For 19 crystals that contain fluorine, density and volume per atom were calculated with PBE, using VASP. The results are tabulated below. Mean atomic mass is not a calculated result. It follows from the formula.

```
crystal,density (g/cm³),mean atomic mass (u),volume per atom (Å³)
Li3OF (Pm-3m),1.9,11.16,10.0
LiF2 (P3m1),2.1,14.98,12.1
Al2SiF2 (P4/mmm),2.5,24.01,16.2
K3HF4 (Pmmm),2.3,24.29,17.7
Si4F (P6mm),1.9,26.27,23.0
Sc2NF3 (P-4m2),3.8,26.82,11.6
ScAl3F (P-6m2),1.6,28.98,29.7
Sc2F3 (P-3m1),3.9,29.38,12.6
CaF (Cm),2.2,29.54,22.2
Sc3ZrF2 (Pmmm),3.4,44.01,21.4
AsF (zinc blende),4.0,46.96,19.7
Y3Si2F (P-6m2),4.0,56.98,23.4
As3F (I4/mmm),6.1,60.94,16.5
TaAl2F (R-3m),6.7,63.48,15.8
SnF (P4/mmm),5.3,68.85,21.7
Hg2H3F (R-3m),7.7,70.53,15.1
Lu2SiF3 (I4/mmm),5.7,72.50,21.2
WBr4F2 (I4/mmm),3.8,77.35,33.8
Sn2F (Pnnm),5.9,85.47,24.0
```

As a rule, the mean atomic mass is higher in crystals whose density is higher. As3F and WBr4F2 go against this tendency. As3F has the higher density (6.1 g/cm³ against 3.8 g/cm³), yet its mean atomic mass is lower: 60.94 u against 77.35 u. Why WBr4F2 is less dense than As3F even with heavier atoms: each atom of WBr4F2 has 33.8 Å³, each atom of As3F only 16.5 Å³. As density is mean atomic mass over volume per atom, that accounts for it. Hg2H3F has the highest density, 7.7 g/cm³. ScAl3F has the lowest, 1.6 g/cm³.